### Computed static permittivity and Young's modulus for a set of crystals of space group I-4m2

Calculations with PBEsol in VASP 6.6.1 give the static permittivity and Young's modulus of the 15 crystals of space group I-4m2 listed below.

| crystal | static relative permittivity | Young's modulus (GPa) |
|---|---|---|
| CaZn2O3 | 8.97 | 68.20 |
| Zn2CdS3 | 9.42 | 71.64 |
| Lu2AsPO8 | 9.77 | 184.07 |
| LuScP2O8 | 10.82 | 198.75 |
| Al4GaAs3P2 | 11.68 | 108.40 |
| Al2GaAsP2 | 11.69 | 114.72 |
| Si2SnC3 | 11.69 | 333.62 |
| Sc3Ga5N8 | 11.94 | 162.88 |
| AlGa4P5 | 12.23 | 128.57 |
| LuNbSi2O8 | 13.71 | 267.40 |
| ScTaSiGeO8 | 15.40 | 254.32 |
| LaNbSi2O8 | 17.28 | 181.23 |
| LaNbSiGeO8 | 19.61 | 143.52 |
| ScTaO4 | 30.51 | 150.50 |
| TiBN2Cl | 38.65 | 85.21 |

- In this table, the static permittivity and the Young's modulus show no clear relation.
- Of all entries, TiBN2Cl shows the highest static permittivity and CaZn2O3 the lowest static permittivity.
- The static permittivity hardly separates Al4GaAs3P2 from Si2SnC3 (11.68 against 11.69). Their Young's moduli, 108.40 GPa and 333.62 GPa, differ clearly.